### Computed bulk modulus, formation energy and effective hole mass for crystals of space group Imm2

This table contains bulk modulus, formation energy and effective hole mass of 6 crystals of space group Imm2, computed at the PBE level with the unnamed plane-wave code.

```
crystal,bulk modulus (GPa),formation energy (eV/atom),hole mass (mₑ)
Al2GaSb2As,52,-0.23,0.103
Al2Ga3SbAs4,59,-0.33,0.087
Al3As2P,72,-0.54,0.269
Al2Ga2InP5,75,-0.46,0.255
Al5AsP4,79,-0.60,0.450
LuYAl2O6,186,-3.24,1.039
```

In general, the formation energy is lower where the bulk modulus is higher. One exception is given by Al2Ga2InP5 and Al3As2P, with values of bulk modulus of 75 GPa and 72 GPa and values of formation energy of −0.46 eV/atom and −0.54 eV/atom. Here the crystal with the higher bulk modulus, Al2Ga2InP5, has the higher formation energy. The formation energy is highest for Al2GaSb2As and lowest for LuYAl2O6, with values of −0.23 eV/atom and −3.24 eV/atom respectively. A mean formation energy of −0.34 eV/atom is found for the 3 crystals that contain gallium. For the others, the mean is −1.46 eV/atom.